Table of distance to the site's neighbours and change in volume per atom for point defects in crystals that contain carbon

Listed here are 9 point defects in crystals that contain carbon with their distance to the site's neighbours and change in volume per atom, calculated at the MACE-MPA-0 level using MACE 0.3.16.

```
crystal  crystal structure                      defect  mean distance to neighbours (Å)  change in volume (%)
TaSi3C4               P3m1                     12.5% N                           2.0326                −1.327
Zr2CN               P4/mmm                    16.7% Hf                           2.3446                −0.897
Sc2C             CdI2 type  Zr-doped, cell of 27 atoms                           2.2332                −0.614
TiTa7C8               Pmmm                     14.3% W                           2.2180                −0.613
Hf8C5                 R-3m                    3.12% Ta                           2.1758                −0.405
Zr3C2                 R-3c                     6.25% N                           2.3143                −0.265
Ge5C3                P-43m                     16.7% N                           2.1029                 1.037
Zr2CS             P6_3/mmc                      25% Cl                           2.8648                 1.137
Ge5C                 P-62m                      25% As                           1.9629                 5.085
```

Across this set, the distance to the site's neighbours gives no reliable indication of the change in volume per atom. Of the crystals in the table, Zr2CS with 25% Cl has the largest distance to the site's neighbours (2.8648 Å) and Ge5C with 25% As the smallest (1.9629 Å).